# The Young's modulus, volume per atom, bulk modulus and density of crystals of four elements

The table below lists the Young's modulus, volume per atom, bulk modulus and density of 11 crystals of four elements. I calculated all values with PET-MAD-S 1.6+D3(BJ) in UPET 0.3.1.

```
crystal      structure  Young's modulus (GPa)  volume per atom (Å³)  bulk modulus (GPa)  density (g/cm³)
Bi4S4Br3Cl          Pm                  31.35                  27.1                  23              6.3
In6Te2SeS3          Cm                  37.78                  29.7                  29              5.2
ScSb3Te4Se2         Pm                  43.23                  30.4                  27              5.9
Ba2SnPbF8         P4mm                  52.09                  17.2                  40              6.1
ZrHf3Se3S5          Pm                  56.78                  23.5                  35              6.0
Ga2Cu2SeS3          C2                  84.13                  19.1                  78              4.8
AlGaSbAs           R3m                  85.46                  25.4                  61              4.8
BaZnPF          P4/nmm                  88.28                  19.9                  59              5.3
Al4SbAs2P         Aem2                  96.65                  23.5                  66              3.6
Al3GaAs3P          R3m                 105.22                  21.9                  72              3.8
Y2Sc3Al2N7         R3m                 344.97                  11.2                 195              4.9
```

I find the largest volume per atom for ScSb3Te4Se2, 30.4 Å³, and the smallest for Y2Sc3Al2N7, 11.2 Å³. A larger volume per atom usually goes with a lower bulk modulus here. Al4SbAs2P and Ba2SnPbF8 go against this: with 23.5 Å³ against 17.2 Å³, Al4SbAs2P has the larger volume per atom, while its bulk modulus (66 GPa) is higher than that of Ba2SnPbF8 (40 GPa). If I take the 3 crystals that contain antimony, their volumes per atom average 26.4 Å³. For the rest of the table the average is 21.2 Å³.